Computed density and Poisson's ratio of crystals of space group Fm-3m

The table below lists density and Poisson's ratio for 11 crystals of space group Fm-3m. These are calculated values, obtained with PET-MAD-S 1.6 using UPET 0.3.1. Keep in mind that these results say nothing about whether each crystal can be made. Some of them exist only on paper.

```
crystal,density (g/cm³),Poisson's ratio
BaSrIn6,6.42,0.2431
InCu7,9.15,0.3105
Cs2MgZnF6,5.25,0.2926
AlIr7,20.20,0.2423
Cs2NaScCl6,3.14,0.2262
Cs2NaLaCl6,3.21,0.2758
Sr3In,3.98,0.3423
Y6AlGaC2,4.72,0.1998
Ba2ZnWS6,5.25,0.3248
Nb3Al,7.27,0.4221
Cs2NaYCl6,3.16,0.2489
```

Looking at the Poisson's ratio, the range runs from 0.1998 for Y6AlGaC2 up to 0.4221 for Nb3Al. The density does not say much about the Poisson's ratio here. The two do not follow any clear pattern. The series Cs2NaScCl6 0.2262, Cs2NaYCl6 0.2489, Cs2NaLaCl6 0.2758 changes one element down a group, and the Poisson's ratio increases each time.